Calculated net spin moment per atom, density of states near the Fermi level and work function for films that contain antimony

Each row is one of 11 films that contain antimony. The columns give the net spin moment per atom, density of states near the Fermi level and work function. These are calculated values (r2SCAN, VASP 6.6.1). The structures used here come from an earlier relaxation with PBEsol, which is another method.

```json
[
  {"crystal": "Mn3Sb2As(10-10)", "crystal structure": "–", "film": "10 Å, As at the surface", "net moment per atom (μB)": 1.78, "DOS within 0.2 eV of the Fermi level (states/eV per atom)": 0.37, "work function (eV)": 4.71},
  {"crystal": "MnNi2Sb(110)", "crystal structure": "Heusler", "film": "6.3 Å", "net moment per atom (μB)": 1.17, "DOS within 0.2 eV of the Fermi level (states/eV per atom)": 0.68, "work function (eV)": 4.54},
  {"crystal": "Cr2SbTe(11-20)", "crystal structure": "P-6m2", "film": "6.0 Å", "net moment per atom (μB)": 1.76, "DOS within 0.2 eV of the Fermi level (states/eV per atom)": 0.40, "work function (eV)": 4.49},
  {"crystal": "MnNiSb(110)", "crystal structure": "half-Heusler", "film": "4.1 Å", "net moment per atom (μB)": 1.37, "DOS within 0.2 eV of the Fermi level (states/eV per atom)": 0.64, "work function (eV)": 4.44},
  {"crystal": "TiCrSb2(11-20)", "crystal structure": "P-3m1", "film": "8.1 Å", "net moment per atom (μB)": 0.86, "DOS within 0.2 eV of the Fermi level (states/eV per atom)": 0.43, "work function (eV)": 4.44},
  {"crystal": "MnSb(11-20)", "crystal structure": "NiAs type", "film": "6.0 Å", "net moment per atom (μB)": 1.82, "DOS within 0.2 eV of the Fermi level (states/eV per atom)": 0.41, "work function (eV)": 4.41},
  {"crystal": "Mn3BiSb2(10-10)", "crystal structure": "–", "film": "10 Å, Bi at the surface", "net moment per atom (μB)": 1.77, "DOS within 0.2 eV of the Fermi level (states/eV per atom)": 0.41, "work function (eV)": 4.40},
  {"crystal": "Mn2Sb(100)", "crystal structure": "P4/nmm", "film": "3.9 Å", "net moment per atom (μB)": 2.64, "DOS within 0.2 eV of the Fermi level (states/eV per atom)": 0.54, "work function (eV)": 4.23},
  {"crystal": "CeAgSb2(100)", "crystal structure": "P4/nmm", "film": "4.4 Å", "net moment per atom (μB)": 0.26, "DOS within 0.2 eV of the Fermi level (states/eV per atom)": 0.37, "work function (eV)": 4.22},
  {"crystal": "CrSb2(001)", "crystal structure": "Pnnm", "film": "4.7 Å", "net moment per atom (μB)": 1.14, "DOS within 0.2 eV of the Fermi level (states/eV per atom)": 0.38, "work function (eV)": 4.19},
  {"crystal": "BaMn2Sb2(101)", "crystal structure": "I4/mmm", "film": "4.2 Å", "net moment per atom (μB)": 1.62, "DOS within 0.2 eV of the Fermi level (states/eV per atom)": 0.44, "work function (eV)": 4.07}
]
```

Net spin moment per atom and work function seem unrelated in this set of crystals. Neither follows the other in a clear way. The net spin moment per atom spans from 0.26 μB for CeAgSb2(100) to 2.64 μB for Mn2Sb(100).